## Table of density and lattice parameter a for crystals of space group I-42d

The table lists density and lattice parameter a for 10 crystals of space group I-42d, calculated with rSCAN in VASP. The mean atomic mass is not a calculated result. It follows from the formula.

```json
[
  {"crystal": "SiO2", "density (g/cm³)": 2.24, "mean atomic mass (u)": 20, "a (Å)": 4.943},
  {"crystal": "LiGaS2", "density (g/cm³)": 2.94, "mean atomic mass (u)": 35, "a (Å)": 5.565},
  {"crystal": "MgSiP2", "density (g/cm³)": 2.29, "mean atomic mass (u)": 29, "a (Å)": 5.710},
  {"crystal": "LiGaSe2", "density (g/cm³)": 4.18, "mean atomic mass (u)": 59, "a (Å)": 5.861},
  {"crystal": "MgPbP2", "density (g/cm³)": 4.62, "mean atomic mass (u)": 73, "a (Å)": 5.959},
  {"crystal": "LiGaTe2", "density (g/cm³)": 4.58, "mean atomic mass (u)": 83, "a (Å)": 6.361},
  {"crystal": "LiAlTe2", "density (g/cm³)": 3.98, "mean atomic mass (u)": 72, "a (Å)": 6.388},
  {"crystal": "LiInTe2", "density (g/cm³)": 4.69, "mean atomic mass (u)": 94, "a (Å)": 6.494},
  {"crystal": "SiPbP2", "density (g/cm³)": 5.45, "mean atomic mass (u)": 74, "a (Å)": 6.686},
  {"crystal": "CaPbP2", "density (g/cm³)": 4.36, "mean atomic mass (u)": 77, "a (Å)": 6.830}
]
```

Of all entries, SiPbP2 reaches the highest density (5.45 g/cm³), while SiO2 has the lowest (2.24 g/cm³). As a rule, the entries with higher densities also show higher mean atomic masses.

The trend breaks for MgPbP2 and CaPbP2. Although the density of MgPbP2 is higher, at 4.62 g/cm³ against 4.36 g/cm³, its mean atomic mass of 73 u is lower than the 77 u of CaPbP2. CaPbP2 has the heavier atoms but is the less dense of the two. Its atoms take up more room: 29.4 Å³ per atom against 26.4 Å³ for MgPbP2. Density is mean atomic mass over volume per atom, so the larger volume outweighs the extra mass. 3 entries contain lead. Their density averages 4.81 g/cm³, compared with 3.56 g/cm³ for the others. The series LiGaS2 2.94 g/cm³, LiGaSe2 4.18 g/cm³, LiGaTe2 4.58 g/cm³ shows the density rising steadily down the group.